# Computed mean nearest-neighbour distance and surface energy of films that contain palladium

The table lists the mean nearest-neighbour distance and surface energy of 9 films that contain palladium, calculated with PET-OMat-S in UPET 0.3.1.

| crystal | crystal structure | film | mean nearest-neighbour distance (Å) | surface energy (J/m²) |
|---|---|---|---|---|
| Sr4PdPb(100) | Pmn2_1 | 5.3 Å | 3.125 | 0.22 |
| CePdBi(110) | half-Heusler | 12.1 Å | 2.903 | 0.73 |
| AgPd2Sn2(11-20) | P3m1 | 8.9 Å | 2.719 | 0.76 |
| InPd2Sb(100) | Pmn2_1 | 7.9 Å | 2.663 | 0.77 |
| LaPd2Ge2(100) | I4/mmm | 4.3 Å | 2.576 | 0.98 |
| TiPdGe(10-10) | P-62m | 9.6 Å | 2.558 | 1.56 |
| Ni3Pd2(001) | Immm | 19.9 Å | 2.494 | 1.60 |
| NiPdSi2(100) | P2_1 | 9.0 Å | 2.367 | 0.81 |
| NiPdRuSi6(100) | I4mm | 3.9 Å | 2.362 | 1.11 |

Mean nearest-neighbour distance and surface energy mostly run opposite: a larger mean nearest-neighbour distance usually means a lower surface energy. An exception: the mean nearest-neighbour distance of TiPdGe(10-10) is larger than that of NiPdSi2(100) (2.558 Å against 2.367 Å), but its surface energy is higher (1.56 J/m² against 0.81 J/m²). LaPd2Ge2(100) and TiPdGe(10-10): mean nearest-neighbour distance 2.576 Å and 2.558 Å, surface energy 0.98 J/m² and 1.56 J/m². Almost equal in the one, clearly apart in the other. Of all entries, Ni3Pd2(001) has the highest surface energy and Sr4PdPb(100) the lowest: 1.60 J/m² and 0.22 J/m².